Table of mean nearest-neighbour distance and surface energy for films with (10-10) faces

The table lists the mean nearest-neighbour distance and surface energy of 8 films with (10-10) faces, calculated with r2SCAN+rVV10 in the unnamed plane-wave code.

| crystal | crystal structure | film | mean nearest-neighbour distance (Å) | surface energy (J/m²) |
|---|---|---|---|---|
| NbN(10-10) | NiAs type | 12.9 Å | 2.17 | 2.836 |
| Ni2Cu7(10-10) | P-31m | 11.2 Å | 2.44 | 2.443 |
| AlNi(10-10) | R-3m | 3.9 Å | 2.37 | 1.972 |
| MgGa3Ni4(10-10) | R-3m | 5.9 Å | 2.39 | 1.907 |
| SiGe2Pb3C6(10-10) | P31m | 10.4 Å | 1.98 | 1.394 |
| Y(10-10) | hcp | 15.6 Å | 3.50 | 1.145 |
| AlP(10-10) | wurtzite | 6.7 Å | 2.30 | 1.009 |
| CoS(10-10) | NiAs type | 11.4 Å | 2.25 | 0.972 |

Knowing the mean nearest-neighbour distance says little here about the surface energy. Of these crystals, Y(10-10) has the largest mean nearest-neighbour distance, at 3.50 Å, and SiGe2Pb3C6(10-10) the smallest mean nearest-neighbour distance, at 1.98 Å.